Volume per atom, Fermi velocity and density for a set of crystals that contain tellurium

Calculated values of the volume per atom, Fermi velocity and density follow for 7 crystals that contain tellurium. The method is optB88-vdW, and the program is CP2K.

| crystal | volume per atom (Å³) | mean Fermi velocity (×10⁵ m/s) | density (g/cm³) |
|---|---|---|---|
| ZnPtTeSe (P4/mmm) | 21.3 | 9.502 | 9.08 |
| CdPtTeSe (P4/mmm) | 23.2 | 8.775 | 9.18 |
| PtPbTeSe (P4/mmm) | 26.1 | 8.709 | 9.68 |
| HgPtTeSe (P4/mmm) | 23.6 | 8.323 | 10.60 |
| ZnPbTeS (P4/mmm) | 27.1 | 5.145 | 6.62 |
| CuSbTe2 (R3m) | 33.2 | 3.561 | 5.50 |
| MoTeSe (P3m1) | 23.9 | 2.799 | 6.99 |

Crystals with a higher Fermi velocity mostly have a smaller volume per atom. An exception: ZnPbTeS, with a higher Fermi velocity than MoTeSe (5.145 ×10⁵ m/s against 2.799 ×10⁵ m/s), has a volume per atom of 27.1 Å³, which is larger than the 23.9 Å³ of MoTeSe. Of the crystals in the table, 4 contain platinum. Their mean volume per atom is 23.6 Å³, against 28.1 Å³ for the remaining ones. Series with one element going down a group: ZnPtTeSe 21.3 Å³, CdPtTeSe 23.2 Å³, HgPtTeSe 23.6 Å³. The volume per atom rises throughout.